For 13 crystals that contain silicon I calculated the shear modulus, bulk modulus, density and formation energy with MACE-MPA-0+D3(BJ) in MACE. The results are in the table that follows.

```json
[
  {"crystal": "Si7SnC8 (P3m1)", "shear modulus (GPa)": 142.46, "bulk modulus (GPa)": 213.7, "density (g/cm³)": 3.880, "formation energy (eV/atom)": -0.129},
  {"crystal": "Si2PbN4 (Imma)", "shear modulus (GPa)": 128.57, "bulk modulus (GPa)": 231.2, "density (g/cm³)": 7.179, "formation energy (eV/atom)": -0.195},
  {"crystal": "Be2SiGeAs3P (P1)", "shear modulus (GPa)": 46.46, "bulk modulus (GPa)": 92.2, "density (g/cm³)": 4.214, "formation energy (eV/atom)": -0.212},
  {"crystal": "SiGe5N8 (I-4)", "shear modulus (GPa)": 96.40, "bulk modulus (GPa)": 195.9, "density (g/cm³)": 5.321, "formation energy (eV/atom)": -0.311},
  {"crystal": "SiGeS4 (I4_1/a)", "shear modulus (GPa)": 12.95, "bulk modulus (GPa)": 22.8, "density (g/cm³)": 2.981, "formation energy (eV/atom)": -0.540},
  {"crystal": "Zn2Ag4Si2S5O3 (P1)", "shear modulus (GPa)": 15.60, "bulk modulus (GPa)": 55.8, "density (g/cm³)": 4.909, "formation energy (eV/atom)": -0.916},
  {"crystal": "Ti2SiGeN4O2 (P1)", "shear modulus (GPa)": 32.58, "bulk modulus (GPa)": 53.0, "density (g/cm³)": 3.216, "formation energy (eV/atom)": -1.485},
  {"crystal": "SiGe3Sn4O16 (Pmm2)", "shear modulus (GPa)": 92.67, "bulk modulus (GPa)": 198.8, "density (g/cm³)": 6.282, "formation energy (eV/atom)": -1.973},
  {"crystal": "MgZnSiGeO6 (Cc)", "shear modulus (GPa)": 44.20, "bulk modulus (GPa)": 68.8, "density (g/cm³)": 4.243, "formation energy (eV/atom)": -2.403},
  {"crystal": "HfIn2SiO7 (Cm)", "shear modulus (GPa)": 40.78, "bulk modulus (GPa)": 111.2, "density (g/cm³)": 6.008, "formation energy (eV/atom)": -2.584},
  {"crystal": "CaLiSiHO4 (P2_1)", "shear modulus (GPa)": 51.84, "bulk modulus (GPa)": 82.1, "density (g/cm³)": 2.689, "formation energy (eV/atom)": -2.705},
  {"crystal": "KYSi2O6 (I-42m)", "shear modulus (GPa)": 161.01, "bulk modulus (GPa)": 228.2, "density (g/cm³)": 4.952, "formation energy (eV/atom)": -2.861},
  {"crystal": "Ba2SrSi6N2O12 (P3)", "shear modulus (GPa)": 42.71, "bulk modulus (GPa)": 76.6, "density (g/cm³)": 3.993, "formation energy (eV/atom)": -2.905}
]
```

Crystals with a higher shear modulus tend to have a higher bulk modulus as well, though not in every case. An example against the trend: MgZnSiGeO6 has a higher shear modulus than HfIn2SiO7, 44.20 GPa compared with 40.78 GPa, and still a lower bulk modulus, 68.8 GPa compared with 111.2 GPa. Of all entries, Si2PbN4 shows the highest bulk modulus (231.2 GPa), while SiGeS4 shows the lowest bulk modulus (22.8 GPa).